The table lists the band gaps of 12 crystals that contain caesium, calculated with PBE in SIESTA 5.4.2. The column of mean atomic mass is determined by the formula, not by the calculations.

```
crystal	band gap (eV)	mean atomic mass (u)
CsI (rock salt)	4.0	129.9
Cs2PtF6 (P-3m1)	2.5	63.9
Cs2TaAsP (Immm)	0.0	110.5
Cs2CdFeC6N6 (Fm-3m)	4.1	36.9
CsFeS2 (Immm)	0.8	63.2
Cs2MgTiBr6 (P-3m1)	0.0	81.7
CsMgCl3 (P6_3/mmc)	5.1	52.7
CsBi2 (cubic Laves)	0.0	183.6
Cs2Mg3SeN2 (P6/mmm)	0.2	55.7
CsAlH4 (I-4m2)	4.6	27.3
CsYZr2O6 (P4/mmm)	2.5	50.0
Cs2TiAsP (Immm)	0.0	83.9
```

A larger band gap is, in most cases, accompanied by a lower mean atomic mass. Compared with Cs2Mg3SeN2, CsI has a larger band gap (4.0 eV against 0.2 eV) but a higher mean atomic mass (129.9 u against 55.7 u), contrary to the trend.